Formation energy, mean nearest-neighbour distance and density of states near the Fermi level for a set of crystals of space group Immm

For 10 crystals of space group Immm, the formation energy, mean nearest-neighbour distance and density of states near the Fermi level were computed with PBEsol, using VASP 6.6.1. The results are given in the table. Unlike the other columns, the mean atomic mass follows from the chemical formula and needs no calculation.

| crystal | formation energy (eV/atom) | mean atomic mass (u) | mean nearest-neighbour distance (Å) | DOS within 0.2 eV of the Fermi level (states/eV per atom) |
|---|---|---|---|---|
| ZnCd2TeSe2 | -0.3457 | 95.96 | 2.76 | 0.25 |
| Ta4VC5 | -0.6155 | 83.48 | 2.18 | 0.40 |
| ZrW2C3 | -0.2313 | 82.49 | 2.18 | 0.44 |
| Zr2Hf3CN4 | -1.8186 | 78.60 | 2.26 | 0.29 |
| Hf3Ti2N5 | -1.9475 | 70.12 | 2.16 | 0.34 |
| TaNb2C3 | -0.6547 | 67.13 | 2.22 | 0.33 |
| Co2Ni3 | 0.0008 | 58.79 | 2.43 | 1.21 |
| Zr4TiN5 | -1.9298 | 48.28 | 2.22 | 0.35 |
| Sr2MnO3 | -2.4515 | 46.36 | 2.12 | 0.19 |
| Zn2Al3 | 0.0284 | 42.34 | 2.79 | 0.35 |

The formation energy ranges from -2.4515 eV/atom for Sr2MnO3 to 0.0284 eV/atom for Zn2Al3. The formation energy and the mean nearest-neighbour distance tend to go together in this table: a higher formation energy usually comes with a larger mean nearest-neighbour distance. ZrW2C3 and Zr2Hf3CN4 go against this trend. ZrW2C3 has the higher formation energy of the two (-0.2313 eV/atom against -1.8186 eV/atom), yet its mean nearest-neighbour distance (2.18 Å) is smaller than that of Zr2Hf3CN4 (2.26 Å). If we separate out the 3 crystals that contain nitrogen, their mean formation energy comes to -1.8986 eV/atom, against -0.6099 eV/atom for the rest.